### Point defects in crystals that contain gallium: substitution energy, change in volume per atom and distance to the site's neighbours

Calculations with SevenNet-0+D3(BJ) in SevenNet gave the substitution energy, change in volume per atom and distance to the site's neighbours shown here. The set covers 13 point defects in crystals that contain gallium.

| crystal | crystal structure | defect | substitution energy (eV) | change in volume (%) | mean distance to neighbours (Å) |
|---|---|---|---|---|---|
| Al2GaSb3 | I-4m2 | Se-doped, cell of 30 atoms | -1.027 | -1.95 | 2.494 |
| Al4Ga4Sb5As3 | Cm | Te-doped, cell of 32 atoms | -0.326 | 0.01 | 2.698 |
| GaInSe2 | R3m | Br-doped, +2% biaxial strain in the (0001) plane, cell of 28 atoms | -0.302 | 0.35 | 2.705 |
| Ga2SbAs | P3m1 | Si-doped, cell of 36 atoms | 0.376 | -1.51 | 2.424 |
| Al5GaAs6 | P3m1 | In-doped, cell of 36 atoms | 0.536 | 1.19 | 2.608 |
| GaIn2Sb3 | Imm2 | Ge-doped, cell of 30 atoms | 0.568 | 0.41 | 2.724 |
| GaIn3Te2Se2 | P3m1 | P-doped, cell of 32 atoms | 0.996 | -1.18 | 2.430 |
| GaAs | zinc blende | Cu-doped, cell of 32 atoms | 1.345 | -0.51 | 2.377 |
| GaS | P6_3/mmc | P-doped, cell of 32 atoms | 1.479 | 0.24 | 2.351 |
| Sc2GaN3 | P-3m1 | Cd-doped, cell of 24 atoms | 2.248 | 3.36 | 2.306 |
| GaN | zinc blende | Se-doped, cell of 32 atoms | 2.803 | 5.21 | 2.369 |
| Al3Ga2InN6 | P3m1 | Pb-doped, cell of 36 atoms | 5.056 | 3.25 | 2.232 |
| Al3GaO6 | R3 | Sn-doped, cell of 40 atoms | 5.353 | 3.12 | 2.074 |

A larger distance to the site's neighbours usually goes with a lower substitution energy in this table. Ge-doped GaIn2Sb3 goes against this. Its distance to the site's neighbours is larger than that of Se-doped Al2GaSb3 (2.724 Å against 2.494 Å). Yet its substitution energy is higher (0.568 eV against -1.027 eV). Mean substitution energy: 3.369 eV for the 3 crystals that contain nitrogen, 0.900 eV for the others. Top of the range in substitution energy: Sn-doped Al3GaO6, 5.353 eV. Bottom: Se-doped Al2GaSb3, -1.027 eV. Neutral defects only. The reference for exchanged atoms is the pure elements.